The volume per atom and density of 16 crystals of space group F-43m that contain chlorine were calculated with r2SCAN. The program was VASP. The results are in the table. The mean atomic mass comes straight from the formula. It is not an output of the calculations.

| crystal | mean atomic mass (u) | volume per atom (Å³) | density (g/cm³) |
|---|---|---|---|
| TlClO4 | 51 | 17.918 | 4.69 |
| CsRbAgBiCl6 | 75 | 31.220 | 3.98 |
| CsRbAgAsCl6 | 61 | 27.881 | 3.66 |
| CsRbAgSbCl6 | 66 | 30.232 | 3.63 |
| RbKWCl6 | 58 | 26.664 | 3.61 |
| RbKInAgCl6 | 56 | 27.996 | 3.32 |
| CsKScAgCl6 | 54 | 28.009 | 3.19 |
| CsRbZrCl6 | 58 | 30.762 | 3.13 |
| CsRbNaYCl6 | 54 | 30.371 | 2.97 |
| RbKLiInCl6 | 46 | 25.830 | 2.95 |
| CsRbAl2Cl6 | 49 | 28.441 | 2.83 |
| RbKNaInCl6 | 48 | 28.065 | 2.81 |
| RbKTiCl6 | 43 | 26.869 | 2.64 |
| Cs8BrN2Cl | 101 | 66.791 | 2.50 |
| Li6PClO5 | 14 | 10.578 | 2.27 |
| NaClO4 | 20 | 15.901 | 2.13 |

Now compare mean atomic mass and volume per atom. Crystals with a higher mean atomic mass mostly have a larger volume per atom as well. This is a tendency, not a strict rule. Here is a case that breaks the rule. RbKWCl6 has a mean atomic mass of 58 u, CsRbAl2Cl6 one of 49 u. So the mean atomic mass is higher for RbKWCl6. Its volume per atom is 26.664 Å³, though, and that is smaller than 28.441 Å³ for CsRbAl2Cl6. Split the table in two. The 3 crystals that contain oxygen have a mean volume per atom of 14.799 Å³. The others have a mean of 31.472 Å³. Start with the extremes. Cs8BrN2Cl has the largest volume per atom in the table, at 66.791 Å³. Li6PClO5 has the smallest, at 10.578 Å³. In the series CsRbAgAsCl6 27.881 Å³, CsRbAgSbCl6 30.232 Å³, CsRbAgBiCl6 31.220 Å³, one element moves down its group. With each step the volume per atom gets larger.